# Calculated ionisation energy and minimum direct gap of single layers

The table lists ionisation energy and minimum direct gap for 9 single layers, calculated with PBE0@PBE in GPAW. The calculations used structures previously relaxed with r2SCAN.

| crystal | ionisation energy (eV) | minimum direct gap (eV) |
|---|---|---|
| PbBr2 | 8.0 | 4.79 |
| Mg2Br3Cl | 8.0 | 5.52 |
| PtSnS4 | 7.1 | 3.25 |
| CdMoTeO6 | 9.3 | 5.55 |
| ZnMoTeO6 | 9.1 | 5.38 |
| Ge3Sb2O9 | 7.7 | 6.39 |
| ZrNCl | 7.7 | 4.13 |
| GaTe | 6.0 | 3.18 |
| AlCl3 | 9.3 | 7.90 |

Where the ionisation energy is higher, the minimum direct gap is mostly larger as well. The tendency does not hold in every case. Compare ZnMoTeO6 and Ge3Sb2O9: the former has the higher ionisation energy (9.1 eV against 7.7 eV), but its minimum direct gap is smaller (5.38 eV against 6.39 eV). The minimum direct gap is largest for AlCl3 (7.90 eV) and smallest for GaTe (3.18 eV).